### Calculated band gaps of crystals that contain oxygen

For 13 crystals that contain oxygen, the band gaps were computed with LDA, using FLEUR MaX-R8.1. The results are given in the table. All structures used here were first relaxed with PBE. No calculation was needed for the mean atomic mass, since it follows from the formula.

\begin{tabular}{lrr}
\hline
crystal & mean atomic mass (u) & band gap (eV) \\
\hline
HfO2 (P4\_2/mnm) & 70.2 & 3.684 \\
HfO2 (P2\_1/c) & 70.2 & 3.895 \\
Rb2Sn2O3 (R-3m) & 65.2 & 1.152 \\
TiNbPb2O6 (P4/mmm) & 65.1 & 0.000 \\
PbTiO3 (Amm2) & 60.6 & 2.122 \\
PbTiO3 (P4mm) & 60.6 & 1.870 \\
ZnSnO2 (P-6m2) & 54.0 & 0.000 \\
Sr2TiPbO6 (P4/mmm) & 52.6 & 0.153 \\
CoPdO2 (R-3m) & 49.3 & 0.000 \\
FeO (rock salt) & 35.9 & 0.000 \\
MgZnO2 (Pmn2\_1) & 30.4 & 1.734 \\
VO2 (P4\_2/mnm) & 27.6 & 0.000 \\
LiTiO2 (P4/mmm) & 21.7 & 0.000 \\
\hline
\end{tabular}

The mean atomic mass and the band gap tend to go together in this table: a higher mean atomic mass usually comes with a larger band gap. TiNbPb2O6 and MgZnO2 go against this trend. TiNbPb2O6 has the higher mean atomic mass of the two (65.1 u against 30.4 u), yet its band gap (0.000 eV) is smaller than that of MgZnO2 (1.734 eV).